The table lists maximum zone-centre phonon frequency without LO shift, formation energy, volume per atom and minimum optical phonon frequency for 12 crystals of space group R3m. All values were calculated with SevenNet-0+D3(BJ) in SevenNet 0.13.0.

```json
[
  {"crystal": "Si6SnC7", "max. phonon at Γ, no LO shift (cm⁻¹)": 864, "formation energy (eV/atom)": -0.0870, "volume per atom (Å³)": 11.1, "min. optical phonon at Γ (cm⁻¹)": 76.6},
  {"crystal": "YAlO3", "max. phonon at Γ, no LO shift (cm⁻¹)": 655, "formation energy (eV/atom)": -2.7331, "volume per atom (Å³)": 12.6, "min. optical phonon at Γ (cm⁻¹)": -80.8},
  {"crystal": "ZnGaTlO4", "max. phonon at Γ, no LO shift (cm⁻¹)": 597, "formation energy (eV/atom)": -1.3923, "volume per atom (Å³)": 12.6, "min. optical phonon at Γ (cm⁻¹)": 69.7},
  {"crystal": "NbSbN2Cl2", "max. phonon at Γ, no LO shift (cm⁻¹)": 542, "formation energy (eV/atom)": -0.6516, "volume per atom (Å³)": 17.9, "min. optical phonon at Γ (cm⁻¹)": 81.3},
  {"crystal": "AgAsNF", "max. phonon at Γ, no LO shift (cm⁻¹)": 477, "formation energy (eV/atom)": -0.2560, "volume per atom (Å³)": 13.1, "min. optical phonon at Γ (cm⁻¹)": -65.2},
  {"crystal": "Al2AsP", "max. phonon at Γ, no LO shift (cm⁻¹)": 407, "formation energy (eV/atom)": -0.5114, "volume per atom (Å³)": 21.5, "min. optical phonon at Γ (cm⁻¹)": 95.2},
  {"crystal": "Mg2Zn3Cd2S7", "max. phonon at Γ, no LO shift (cm⁻¹)": 348, "formation energy (eV/atom)": -0.9743, "volume per atom (Å³)": 21.8, "min. optical phonon at Γ (cm⁻¹)": 28.4},
  {"crystal": "Zn2PI", "max. phonon at Γ, no LO shift (cm⁻¹)": 330, "formation energy (eV/atom)": -0.3653, "volume per atom (Å³)": 25.7, "min. optical phonon at Γ (cm⁻¹)": 35.0},
  {"crystal": "Mg2Zn3Cd2Se7", "max. phonon at Γ, no LO shift (cm⁻¹)": 298, "formation energy (eV/atom)": -0.7904, "volume per atom (Å³)": 25.3, "min. optical phonon at Γ (cm⁻¹)": 20.7},
  {"crystal": "Mg2Zn3Cd2Te7", "max. phonon at Γ, no LO shift (cm⁻¹)": 276, "formation energy (eV/atom)": -0.4970, "volume per atom (Å³)": 31.3, "min. optical phonon at Γ (cm⁻¹)": 16.2},
  {"crystal": "InSe", "max. phonon at Γ, no LO shift (cm⁻¹)": 235, "formation energy (eV/atom)": -0.5014, "volume per atom (Å³)": 29.8, "min. optical phonon at Γ (cm⁻¹)": 15.9},
  {"crystal": "In2Sb2Te5Se", "max. phonon at Γ, no LO shift (cm⁻¹)": 174, "formation energy (eV/atom)": -0.2620, "volume per atom (Å³)": 29.8, "min. optical phonon at Γ (cm⁻¹)": 11.9}
]
```

Si6SnC7 has the highest formation energy in the table, at −0.0870 eV/atom. YAlO3 has the lowest, at −2.7331 eV/atom. No clear pattern links the formation energy to the maximum zone-centre phonon frequency without LO shift in this set. Each step down the group in Mg2Zn3Cd2S7 −0.9743 eV/atom, Mg2Zn3Cd2Se7 −0.7904 eV/atom, Mg2Zn3Cd2Te7 −0.4970 eV/atom brings a rise in the formation energy. The table lists imaginary phonon frequencies as negative numbers. Any such value means this form of the structure is not stable.